The table below lists 14 films with (010) faces with their electron affinity, band gap and ionisation energy, all calculated with HSE06 in VASP. These runs start from structures that had already been relaxed with r2SCAN.

```
crystal             crystal structure    film  electron affinity (eV)  band gap (eV)  ionisation energy (eV)
YScInN3(010)                     Imm2   9.5 Å                   2.002            2.4                   4.407
Ge2Sb2Te5(010)                     Cm   9.0 Å                   4.661            0.2                   4.835
In3Sb2As(010)                    Imm2  20.3 Å                   4.215            0.7                   4.923
Sn2Te5(010)                      C2/m   8.6 Å                   3.895            1.1                   5.029
Al2GaInSb4(010)                    Cm  11.0 Å                   3.979            1.2                   5.132
Ga3In2As5(010)                     Cm   8.2 Å                   3.636            1.7                   5.359
Al4Sb2AsP(010)                     Cm  10.4 Å                   4.261            1.1                   5.402
Zn2CdHg3Te6(010)                   Cm  13.4 Å                   3.978            1.6                   5.595
Al3GaIn2As3P3(010)                 Cm  18.2 Å                   3.860            1.8                   5.663
Zn5Te4Se(010)                      Cm   8.5 Å                   3.081            2.8                   5.835
OsP2(010)                        Pnnm  17.7 Å                   4.715            1.3                   5.994
Al3InN4(010)                       Cm   6.4 Å                   3.363            2.9                   6.268
Cd3SeS2(010)                     Imm2  12.6 Å                   4.143            2.2                   6.371
TaVO5(010)                     P2_1/m   3.7 Å                   4.606            3.3                   7.930
```

Of all entries, TaVO5(010) has the largest band gap (3.3 eV), while the band gap of Ge2Sb2Te5(010) is smallest (0.2 eV). There is a tendency for the band gap to be larger where the ionisation energy is higher. An exception to this is Al4Sb2AsP(010) compared with YScInN3(010). Its ionisation energy is higher (5.402 eV against 4.407 eV), and still its band gap (1.1 eV) is smaller than that of YScInN3(010) (2.4 eV). Split the table into the 4 crystals that contain antimony and the others: the mean band gap is 0.8 eV for the first group and 2.1 eV for the second.